## Calculated values of Grüneisen parameter and density for crystals of space group P4/mmm that contain sulfur

We report the Grüneisen parameter and density of 12 crystals of space group P4/mmm that contain sulfur. Each value was calculated with PET-OMAD-S, as implemented in UPET 0.3.1.

```
crystal  Grüneisen parameter at 300 K  density (g/cm³)
LaPbS2                            2.4            6.779
Ba2TeS                            2.3            4.840
KCu4S3                            1.8            4.822
Sc2SeS                            2.2            4.547
Sr2SeS                            1.4            4.210
Ca2TeS                            2.2            3.691
BaCaS2                            2.3            3.609
SrCaS2                            1.5            3.237
CaMgS2                            1.9            2.657
Li4SeS                            1.5            2.363
Na4SeS                            1.3            2.296
K4SeS                             1.3            2.127
```

Although their density is almost equal, at 4.840 g/cm³ for Ba2TeS and 4.822 g/cm³ for KCu4S3, the two differ clearly in Grüneisen parameter: 2.3 against 1.8. The Grüneisen parameter mostly increases together with the density. The trend does not hold for KCu4S3 and BaCaS2. Although the density of KCu4S3 is higher (4.822 g/cm³ compared with 3.609 g/cm³), its Grüneisen parameter is smaller, at 1.8 against 2.3. A second exception is found for Sr2SeS and CaMgS2. Sr2SeS has the higher density of the two (4.210 g/cm³ against 2.657 g/cm³), yet its Grüneisen parameter is smaller than that of CaMgS2 (1.4 against 1.9). Crystals that contain selenium, 5 in number, have a mean Grüneisen parameter of 1.5, whereas the others have one of 2.1.